Formation energy and elastic constant C13 of crystals of space group P4/mmm

We calculated the formation energy and elastic constant C13 of 6 crystals of space group P4/mmm with PET-OMat-S. The calculations were run in UPET 0.3.1. The results are in the table.

```
crystal     formation energy (eV/atom)  C13 (GPa)
Ba2NbAlSe6                       -1.15      35.86
Ti2CoPt                          -0.59     141.49
TiAl5Co                          -0.44      60.21
Al5CuWMo                         -0.18      71.46
NbRu                             -0.16     192.56
Nb5Cr4W                           0.06     146.45
```

In the table, the elastic constant C13 ranges from 35.86 GPa for Ba2NbAlSe6 to 192.56 GPa for NbRu. So NbRu has the highest elastic constant C13 and Ba2NbAlSe6 the lowest elastic constant C13. There is a trend in the table. Crystals with a higher elastic constant C13 tend to have a higher formation energy. An exception is Ti2CoPt. Its elastic constant C13 is higher than that of TiAl5Co, at 141.49 GPa against 60.21 GPa. Its formation energy is lower, though, at -0.59 eV/atom against -0.44 eV/atom. Taking only the 3 crystals that contain aluminium, the mean elastic constant C13 is 55.84 GPa. Taking all the others, it is 160.17 GPa.